# Tabulated formation energy, density and volume per atom for crystals of space group Amm2

For 13 crystals of space group Amm2, the formation energy, density and volume per atom were computed with UPET using PET-OMat-S. The values are collected in the table below.

```
crystal        formation energy (eV/atom)  density (g/cm³)  volume per atom (Å³)
Pd5IrSi2Ge                        -0.5730           10.595                14.857
Nb2Co3Mo3                          0.1770            9.264                14.574
Cd4Cu7Ag                           0.0298            8.981                15.444
ZrHf2Al3Ni3                       -0.6465            8.261                15.750
InNiSn                            -0.0579            8.106                19.953
Fe5CoB6                           -0.3689            7.027                 7.937
YScSb4                            -0.5898            6.598                26.044
ZnCdCu4Pb2Te8                     -0.1850            6.242                31.045
KHf2InSe6                         -0.8826            5.566                29.377
Ti2Al5Ag                          -0.2952            4.374                16.065
K6SbPTe8                          -0.6436            3.681                39.704
LiMg14Hf                           0.0538            2.439                22.369
Mg14AlGa                          -0.0062            2.069                21.919
```

Within this set, K6SbPTe8 shows the largest volume per atom and Fe5CoB6 the smallest. The table shows a general tendency for the volume per atom to decrease with increasing density, even if individual crystals depart from it.

The tendency is not without exceptions. Thus ZnCdCu4Pb2Te8 has a higher density than Mg14AlGa (6.242 g/cm³ against 2.069 g/cm³), yet its volume per atom is larger: 31.045 Å³ compared with 21.919 Å³. ZnCdCu4Pb2Te8 is the denser of the two, even though its volume per atom is larger than that of Mg14AlGa. The cause lies in the atomic masses: on average the atoms of ZnCdCu4Pb2Te8 weigh 116.70 u, against 27.31 u for Mg14AlGa. Since density is mean atomic mass over volume per atom, the heavier atoms more than make up for the extra room.